Calculated mean nearest-neighbour distance and density of crystals of three elements

The calculations cover 20 crystals of three elements. They were run with HSE06 in the unnamed code. The table collects the resulting mean nearest-neighbour distance and density. The column for mean atomic mass comes from the chemical formula alone.

```
crystal,structure,mean nearest-neighbour distance (Å),density (g/cm³),mean atomic mass (u)
Al3AsN2,I-4m2,2.02,3.739,30.65
SrCaF4,P4/nmm,2.43,3.765,33.95
Si3GeC4,Cm,1.89,3.990,25.62
MgZnSe2,R3m,2.50,4.157,61.91
Sc2AlN3,I4/mmm,2.08,4.221,26.49
BaTiS3,cubic perovskite,2.60,4.232,56.28
Sc2CuO4,I4/mmm,2.00,4.882,31.06
ZrTi2C,Cmmm,2.15,5.236,49.74
Y3NbO7,Cmcm,2.08,5.483,42.87
BaTiO3,P4mm,2.07,6.003,46.64
ScIn3C3,P6_3/mmc,2.27,6.590,60.78
ScWO4,Cmmm,1.96,7.046,48.80
CeSnO4,P4/mmm,2.24,7.430,53.80
CeSnO4,P4/nmm,2.25,7.467,53.80
HfCu2P2,P-3m1,2.39,7.911,73.51
SrTaO3,I4/mcm,2.16,8.070,63.31
Lu2CuO4,I4/mmm,2.08,9.591,68.21
TaNb5N6,P-62m,2.19,9.653,60.79
InAu2Sn,P-3m1,2.83,11.556,156.87
AlInIr6,P4/mmm,2.70,18.414,161.89
```

Crystals with a higher mean atomic mass mostly have a higher density as well. This is a tendency, not a strict rule. Compare MgZnSe2 with ScWO4. The mean atomic mass of MgZnSe2 is higher, 61.91 u against 48.80 u. But the density of MgZnSe2 is lower, 4.157 g/cm³ against 7.046 g/cm³. Density is mean atomic mass divided by volume per atom. MgZnSe2 has the heavier atoms. But its volume per atom is 24.73 Å³, compared with 11.50 Å³ for ScWO4. That larger volume makes MgZnSe2 the less dense crystal. Consider the 3 crystals that contain indium. Their density averages 12.187 g/cm³. For all other crystals, the average is 6.052 g/cm³. The highest density in the table is that of AlInIr6. The lowest is that of Al3AsN2.